The table contains 9 crystals of space group F-43m that contain oxygen together with their elastic constant C12, transverse speed of sound and mean nearest-neighbour distance, which were calculated with PBE in CP2K. Unlike the other columns, the mean atomic mass did not come from the calculations, since it follows from the formula alone.

```
crystal  C12 (GPa)  transverse speed of sound (km/s)  mean nearest-neighbour distance (Å)  mean atomic mass (u)
SiPbO4       72.74                             1.619                                 1.69                  49.9
GeSnO4       74.13                             2.551                                 1.77                  42.6
HfSiO4       97.57                             2.598                                 1.68                  45.1
ZrSiO4       93.31                             3.043                                 1.69                  30.6
TiGeO4       84.58                             3.092                                 1.76                  30.7
TiSiO4       99.76                             3.693                                 1.66                  23.3
TiCO4       116.93                             4.090                                 1.46                  20.6
SiGeO4      105.70                             4.133                                 1.63                  27.5
SiCO4       146.81                             5.645                                 1.42                  17.3
```

SiCO4 came out with the highest elastic constant C12, 146.81 GPa, and SiPbO4 with the lowest elastic constant C12, 72.74 GPa. I found that a larger mean nearest-neighbour distance usually went together with a lower elastic constant C12. TiGeO4 and SiPbO4 went against this. With 1.76 Å, TiGeO4 had a larger mean nearest-neighbour distance than SiPbO4, which had 1.69 Å. Even so, the elastic constant C12 of TiGeO4, 84.58 GPa, was higher than that of SiPbO4, 72.74 GPa.